# Films that contain cadmium: minimum direct gap, electron affinity and ionisation energy

The following table covers 9 films that contain cadmium. The minimum direct gap, electron affinity and ionisation energy given there were calculated in SIESTA 5.4.2 with AM05. For the structures themselves, I relied on an earlier relaxation with PBEsol.

| crystal | crystal structure | film | minimum direct gap (eV) | electron affinity (eV) | ionisation energy (eV) |
|---|---|---|---|---|---|
| CdSnO3(11-20) | R-3 | 8.2 Å | 1.234 | 5.52 | 6.8 |
| CdAs2O6(11-20) | P-31m | 9.8 Å | 1.469 | 6.01 | 7.4 |
| ZnCdSe2(11-20) | R3m | 10.3 Å | 1.719 | 3.98 | 5.7 |
| SrCaCd4Sb4(010) | C2/m | 9.4 Å | 0.873 | 2.95 | 3.8 |
| Cd3Te2Se(100) | I-4m2 | 6.8 Å | 1.584 | 3.58 | 5.2 |
| Cd2Hg2Te3Se(11-20) | P3m1 | 6.8 Å | 1.650 | 3.72 | 5.4 |
| Zn2CdSeS2(100) | Imm2 | 7.9 Å | 2.192 | 3.67 | 5.9 |
| CdSiCS(11-20) | P3m1 | 8.3 Å | 0.857 | 3.78 | 4.4 |
| CdHg2Te3(010) | Imm2 | 6.9 Å | 1.393 | 3.56 | 5.0 |

The ionisation energy and the electron affinity tend to rise together: crystals with a higher ionisation energy mostly show a larger electron affinity. For Cd3Te2Se(100) and CdSiCS(11-20) the tendency is reversed. The ionisation energy is 5.2 eV for Cd3Te2Se(100) and 4.4 eV for CdSiCS(11-20), while the electron affinity is 3.58 eV and 3.78 eV, so that the electron affinity of Cd3Te2Se(100) is smaller despite its higher ionisation energy. The highest ionisation energy belongs to CdAs2O6(11-20) (7.4 eV), and the lowest ionisation energy to SrCaCd4Sb4(010) (3.8 eV).